### Films that contain selenium: ionisation energy, surface energy, electron affinity and minimum direct gap from calculation

For 12 films that contain selenium, the ionisation energy, surface energy, electron affinity and minimum direct gap were calculated with PBEsol in VASP, and the table gathers the results.

```
crystal            crystal structure    film  ionisation energy (eV)  surface energy (J/m²)  electron affinity (eV)  minimum direct gap (eV)
Sr5TeSe4(100)                   I4/m  14.9 Å                    4.40                    0.5                   2.567                    1.992
GeSn4Te4Se(11-20)                R3m   4.3 Å                    4.52                    0.3                   3.870                    0.726
MgPbSeS(11-20)                   R3m   6.0 Å                    4.54                    0.6                   3.657                    0.885
Pb4SeS3(10-10)                  R-3m   6.1 Å                    4.62                    0.5                   4.196                    0.465
SnPb4Te4Se(11-20)                R3m   9.1 Å                    4.67                    0.3                   3.949                    0.775
Zn5TeSeS3(010)                  Imm2   3.9 Å                    5.11                    0.3                   3.301                    1.812
Zn2TeSe(11-20)                   R3m   4.1 Å                    5.58                    0.3                   3.171                    2.406
TiSnSe4(110)                    Imma   5.2 Å                    5.59                    0.3                   5.157                    0.606
Cd3Se2S(010)                  Cmc2_1   3.7 Å                    5.66                    0.3                   3.843                    1.821
MgCdSe2(110)                   I-42d  10.6 Å                    6.00                    0.4                   4.071                    1.925
HfSe2(001)                    P2_1/c   6.5 Å                    6.03                    0.4                   4.894                    1.169
Ag2SeO4(001)                    Fddd  12.5 Å                    6.30                    0.3                   5.778                    0.524
```

As a rule, though not without exceptions, the minimum direct gap is smaller where the electron affinity is larger. The rule does not hold for every pair. MgCdSe2(110) has a larger electron affinity than MgPbSeS(11-20) (4.071 eV against 3.657 eV), yet a larger minimum direct gap (1.925 eV against 0.885 eV). Of all the crystals listed, Zn2TeSe(11-20) has the largest minimum direct gap (2.406 eV) and Pb4SeS3(10-10) the smallest minimum direct gap (0.465 eV). Averaged over the 3 crystals that contain tin, the minimum direct gap comes to 0.702 eV. For the others it is 1.444 eV.